### Calculated maximum atomic spin moment, formation energy, density and volume per atom of crystals of four elements

The following values of maximum atomic spin moment, formation energy, density and volume per atom were calculated for 7 crystals of four elements with PBEsol, using the unnamed plane-wave code.

```
crystal      structure  max. spin moment of an atom (μB)  formation energy (eV/atom)  density (g/cm³)  volume per atom (Å³)
Ta4FeTe4Se4      F-43m                              2.91                     -0.4728            8.532                  24.0
YHf3Mn3Ge6        P6mm                              1.99                     -0.3126            9.191                  17.0
HfVW2Si4            Pm                              0.56                     -0.3157           10.194                  14.4
CoCu4Ag2Rh      P4/nmm                              1.60                      0.2267           10.148                  12.9
InFe3Co3Ir        Pmmm                              2.87                      0.0573           10.828                  12.5
BaSr2Fe3O9       P-3m1                              2.72                     -2.0728            6.199                  11.1
Mn2FeAuO6           R3                              3.36                     -1.1913            7.406                  10.3
```

The density ranges from 6.199 g/cm³ for BaSr2Fe3O9 to 10.828 g/cm³ for InFe3Co3Ir. The formation energy is mostly higher where the density is higher, though not in every case. The tendency does not hold for HfVW2Si4 and YHf3Mn3Ge6. The density of HfVW2Si4 is higher, 10.194 g/cm³ against 9.191 g/cm³, but its formation energy, -0.3157 eV/atom, is lower than that of YHf3Mn3Ge6, -0.3126 eV/atom. Averaged over the 4 crystals that contain iron, the density is 8.241 g/cm³, against 9.844 g/cm³ for the rest.